Data on density of states near the Fermi level and volume per atom for crystals of space group P-3m1

This table contains calculated density of states near the Fermi level and volume per atom for 12 crystals of space group P-3m1. Method: PBEsol. Program: SIESTA.

| crystal | DOS within 0.2 eV of the Fermi level (states/eV per atom) | volume per atom (Å³) |
|---|---|---|
| Ni2RuSi6 | 0.25 | 13.728 |
| Ba2TiSbS6 | 0.17 | 23.872 |
| Cs2NbF6 | 1.14 | 18.489 |
| ZrTa2C3 | 0.29 | 11.486 |
| Ba2ZrHfTe6 | 0.38 | 33.250 |
| GeSn | 0.23 | 29.349 |
| NbW2 | 0.44 | 16.217 |
| NaAg2Au2P4 | 0.40 | 20.571 |
| CaZn2Sb2 | 0.03 | 24.714 |
| BaGa2H2 | 0.05 | 16.810 |
| CoPdSn2 | 0.60 | 18.265 |
| YAl2Si2 | 0.32 | 19.664 |

Across the table, the volume per atom ranges from 11.486 Å³ for ZrTa2C3 to 33.250 Å³ for Ba2ZrHfTe6. Between volume per atom and density of states near the Fermi level there is no evident correlation here. For Cs2NbF6 and CoPdSn2, the volume per atom is 18.489 Å³ and 18.265 Å³ respectively, nearly the same, whereas the density of states near the Fermi level is 1.14 states/eV per atom and 0.60 states/eV per atom.

Some of these crystals exist only on paper, and calculations of this kind do not show which of them can be made.